We used the unnamed code with r2SCAN to calculate the ionisation energy, minimum direct gap and electron affinity of 13 films that contain zinc. The table shows what came out. For the crystal structures we relied on a previous relaxation done with PBE.

```
crystal               crystal structure                     film  ionisation energy (eV)  minimum direct gap (eV)  electron affinity (eV)
ZnSnO3(001)                        C2/m                   22.9 Å                   8.024                     2.08                   6.009
ZnCdSe2(11-20)                      R3m                    4.2 Å                   6.090                     2.49                   3.599
ZnS(10-10)                       P6_3mc                   16.7 Å                   6.068                     2.28                   3.790
Mg2ZnCdO4(010)                       Cm                    6.7 Å                   5.947                     2.19                   3.762
Zn4Te2SeS(010)                       Cm                   10.4 Å                   5.746                     2.23                   3.517
ZnCd4Te5(100)                      Imm2                    9.2 Å                   5.575                     1.85                   3.720
Ba2ZnMoO6(110)                    Fm-3m                    5.8 Å                   5.511                     2.59                   3.101
MgZnSe2(110)                     P4/mmm                   10.9 Å                   5.338                     0.72                   5.133
MgZnCdO3(11-20)                    P3m1                    9.4 Å                   5.253                     1.24                   4.040
Mg2Zn3SnSe3S3(10-10)               P31m                   18.1 Å                   4.976                     1.66                   3.328
Mg2ZnO3(001)                       Immm                    9.1 Å                   4.568                     1.89                   2.681
CaZn2Sb2(10-11)                   P-3m1                   13.8 Å                   4.143                     0.77                   3.522
Ca2MgZn3Sb4(10-11)                    –  14 Å, Mg at the surface                   3.619                     0.78                   2.841
```

The minimum direct gap ranges from 0.72 eV for MgZnSe2(110) up to 2.59 eV for Ba2ZnMoO6(110). When we compare the minimum direct gap with the ionisation energy, we see that a larger minimum direct gap usually comes with a higher ionisation energy. One case that goes against this is Ba2ZnMoO6(110) compared with ZnSnO3(001). With a minimum direct gap of 2.59 eV against 2.08 eV, Ba2ZnMoO6(110) has the larger minimum direct gap, but its ionisation energy of 5.511 eV is lower than the 8.024 eV of ZnSnO3(001). On average, the minimum direct gap is 1.41 eV for the 6 crystals that contain magnesium and 2.04 eV for the rest.